The table lists the Debye temperature and volume per atom of 9 crystals of space group P3m1, calculated with MACE-MPA-0 in MACE 0.3.16.

```
crystal    elastic Debye temperature (K)  volume per atom (Å³)
ZrNbWC3                              605                  11.5
TaSi3C4                              633                  11.5
CdCo7O8                              394                  12.9
CoRh                                 478                  12.9
ReWMoO9                              496                  14.1
InB2As2P                             308                  17.2
BeCdSeS                              271                  21.5
AlIn3As3N                            257                  24.1
AlIn2Bi3                             131                  37.2
```

Crystals with a higher Debye temperature tend to have a smaller volume per atom, though not without exceptions. An exception is seen for ReWMoO9 and CdCo7O8: ReWMoO9 has the higher Debye temperature of the two (496 K against 394 K), yet its volume per atom is larger (14.1 Å³ against 12.9 Å³). If the table is divided, the 3 crystals that contain indium give a mean volume per atom of 26.2 Å³, and the others give 14.1 Å³.

Whether each of these crystals can actually be made is not established by such calculations, and some exist only on paper.